On the band gap and ionisation energy of films that contain arsenic

Calculations with r2SCAN+rVV10 in the unnamed code provide the band gap and ionisation energy of the 12 films that contain arsenic gathered in the table below.

| crystal | crystal structure | film | band gap (eV) | ionisation energy (eV) |
|---|---|---|---|---|
| Ca4As2O(100) | I4/mmm | 9.0 Å | 0.88 | 3.12 |
| Al4As3P(10-10) | – | 14 Å, P at the surface | 1.93 | 5.73 |
| Al5As3P2(11-20) | R3m | 8.0 Å | 1.56 | 5.78 |
| Al4As3N(10-10) | – | 14 Å, N at the surface | 1.39 | 4.96 |
| Al4SbAs3(10-10) | – | 14 Å, Sb at the surface | 0.89 | 4.66 |
| ZnInAsTe(11-20) | R3m | 6.4 Å | 0.99 | 5.26 |
| AlAs(10-10) | – | 14 Å, As at the surface | 1.81 | 5.62 |
| Ga3As2P(100) | I-4m2 | 8.0 Å | 1.27 | 5.30 |
| Mn2As2O7(110) | C2/m | 15.7 Å | 1.30 | 5.48 |
| Al4SbAsP2(11-20) | R3m | 10.0 Å | 0.70 | 5.20 |
| FeAsSe(010) | P2_1/c | 5.8 Å | 0.29 | 4.98 |
| Zn2AsBr(11-20) | R3m | 4.0 Å | 2.79 | 5.97 |

Among these crystals the band gap is largest for Zn2AsBr(11-20), at 2.79 eV, and smallest for FeAsSe(010), at 0.29 eV. The band gap broadly follows the ionisation energy, so that crystals whose ionisation energy is higher tend to have a band gap that is larger too. A departure from this tendency is seen for ZnInAsTe(11-20) and Al4As3N(10-10). Of the two, ZnInAsTe(11-20) has the higher ionisation energy, 5.26 eV compared with 4.96 eV, whereas its band gap, 0.99 eV, is smaller than the 1.39 eV of Al4As3N(10-10). Al4SbAsP2(11-20) and Al4SbAs3(10-10) form another such case. The ionisation energy of Al4SbAsP2(11-20) (5.20 eV) is higher than that of Al4SbAs3(10-10) (4.66 eV), and still the band gap of Al4SbAsP2(11-20) is smaller, at 0.70 eV compared with 0.89 eV.